# Calculated band gap and density of crystals that contain magnesium

For 10 crystals that contain magnesium, band gap and density were computed at the PBE level using VASP and are summarized in the table.

| crystal | band gap (eV) | density (g/cm³) |
|---|---|---|
| MgHgO2 (P3m1) | 0.000 | 7.11 |
| Mg14InSb (P-6m2) | 0.000 | 2.61 |
| Mg10GaTl (C2) | 0.000 | 3.19 |
| MgSnPb4Se5S (Pm) | 0.188 | 6.94 |
| MgZn3O4 (Cc) | 1.292 | 4.78 |
| MgTiO3 (cubic perovskite) | 1.585 | 3.54 |
| Mg2GeSn2O8 (C2/m) | 2.004 | 5.10 |
| Mg2Zn2Ge3SnO12 (R3) | 2.393 | 5.55 |
| MgHfAl2O6 (Imm2) | 3.926 | 6.01 |
| SrMgF4 (Cmc2_1) | 6.696 | 3.74 |

The density of MgHgO2, 7.11 g/cm³, is the maximum of the set. The minimum, 2.61 g/cm³, belongs to Mg14InSb. The data give no consistent trend linking band gap to density.

It is not established by these calculations that all listed crystals can be synthesised, and some of them exist only as models.